Comparison of niobium-doped crystals that contain tungsten by calculated substitution energy and change in volume per atom

Calculations with PET-OMAD-S in UPET were carried out for 9 niobium-doped crystals that contain tungsten. The resulting substitution energy and change in volume per atom are summarized in the table.

| crystal | crystal structure | defect | substitution energy (eV) | change in volume (%) |
|---|---|---|---|---|
| HfWCN | P3m1 | Nb-doped, cell of 36 atoms | 0.02 | −0.477 |
| WO3 | P4/nmm | Nb-doped, cell of 32 atoms | −0.20 | 1.129 |
| IrWO5 | Amm2 | Nb-doped, cell of 28 atoms | −1.85 | 0.683 |
| WMoO6 | P4cc | Nb-doped, cell of 32 atoms | −0.93 | 1.565 |
| Ti3Al2W3C4 | P-3m1 | Nb-doped, cell of 48 atoms | 0.79 | 0.332 |
| WSi2 | I4/mmm | Nb-doped, −2.4% biaxial strain in the (001) plane, cell of 27 atoms | −0.32 | 0.508 |
| ZrAlWC | P-6m2 | Nb-doped, cell of 32 atoms | 0.31 | −0.908 |
| ZrW2 | cubic Laves | Nb-doped, cell of 24 atoms | 0.35 | 0.463 |
| WMoSi4 | P2 | Nb-doped, cell of 36 atoms | −0.72 | 0.584 |

The highest substitution energy in the table is found for Nb-doped Ti3Al2W3C4 (0.79 eV), and the lowest substitution energy for Nb-doped IrWO5 (−1.85 eV). In most cases, the change in volume per atom is smaller where the substitution energy is higher. An exception to this tendency is provided by Nb-doped WO3 and Nb-doped WMoSi4: Nb-doped WO3 has the higher substitution energy of the two (−0.20 eV against −0.72 eV), yet its change in volume per atom (1.129 %) is larger than that of Nb-doped WMoSi4 (0.584 %). Averaged over the 3 crystals that contain oxygen, the substitution energy is −0.99 eV. For the other crystals, the average is 0.07 eV.

Only neutral defects are considered, with energies referred to the pure elements as the source and sink of atoms.